### Calculated minimum direct gaps for crystals of space group Imma

For this table I ran SIESTA 5.4.2 with PBE on 7 crystals of space group Imma and took their minimum direct gaps from the output. The crystal structures I started from were relaxed with PBEsol. I added the mean atomic mass for comparison, but it comes straight from the formula rather than from the calculations.

```
crystal    mean atomic mass (u)  minimum direct gap (eV)
NaAlH2CO5                 14.40                    5.169
MgZnSiO4                  25.97                    3.226
Mg2ZrO4                   29.12                    3.881
ScAl2InN4                 33.72                    1.877
LaAlO3                    42.78                    3.872
Nb2ZnCdO7                 43.24                    2.201
BaZrPb2O7                 68.63                    0.592
```

The spread in minimum direct gap is set by NaAlH2CO5, at 5.169 eV, and BaZrPb2O7, at 0.592 eV. I see a general trend: a larger minimum direct gap usually comes with a lower mean atomic mass. Compare Mg2ZrO4 with MgZnSiO4. The minimum direct gap of Mg2ZrO4 is 3.881 eV, that of MgZnSiO4 3.226 eV, but the mean atomic mass of Mg2ZrO4, 29.12 u, is higher than that of MgZnSiO4, 25.97 u.